## Calculated band gaps of crystals that contain silicon

The table lists the band gaps of 10 crystals that contain silicon, which we calculate with RPBE+D3 in GPAW. These calculations start from structures that we relax beforehand with PBEsol. The column of mean atomic masses needs no calculation, since the formula fixes it. Band gaps from RPBE+D3 are usually smaller than measured ones. Calculations of this kind do not show whether all of these crystals can be made, and some exist only on paper.

```
crystal,structure,mean atomic mass (u),band gap (eV)
CaCu2SiTe4,I-42m,88,0.921
SiO2,P3_121,20,6.066
ZnCu2SiTe4,I-42m,91,0.277
SiCO4,P2_1,17,6.542
Si2SnO6,C222,30,3.471
SiC,P3m1,20,2.051
CdCu2SiTe4,I-42m,97,0.465
SiGeO4,C2,27,4.309
SiO2,P3_221,20,6.066
Si3N4,P6_3/m,20,4.391
```

ZnCu2SiTe4 gives the smallest band gap we find in this table, 0.277 eV, while SiCO4 gives the largest band gap, 6.542 eV. Sorting the rows by band gap shows that the mean atomic mass mostly drops along the way, so a larger band gap tends to mean a lower mean atomic mass.

SiGeO4 and SiC go against this tendency. The band gap of SiGeO4 is larger (4.309 eV against 2.051 eV), yet its mean atomic mass is higher (27 u against 20 u). The 3 crystals that contain tellurium have a mean band gap of 0.554 eV, the others one of 4.699 eV.